Each of the 6 crystals of space group Pm-3m that contain carbon below is given with its density of states near the Fermi level, lattice parameter a and density. These were calculated with AM05 in VASP.

```
crystal  DOS within 0.2 eV of the Fermi level (states/eV per atom)  a (Å)  density (g/cm³)
Zr3HfC4                                                      0.134   4.65            8.269
Zr3TaC4                                                      0.213   4.60            8.581
ZnNi3C                                                       0.816   3.72            8.192
CdNi3C                                                       0.815   3.81            9.047
MgNi3C                                                       0.865   3.77            6.578
TaV3C4                                                       0.535   4.22            8.434
```

Most pairs of crystals follow one pattern. The one with the larger lattice parameter a has the lower density of states near the Fermi level. This does not hold for MgNi3C and ZnNi3C. MgNi3C has the larger lattice parameter a of the two, 3.77 Å against 3.72 Å. Its density of states near the Fermi level of 0.865 states/eV per atom is higher than the 0.816 states/eV per atom of ZnNi3C.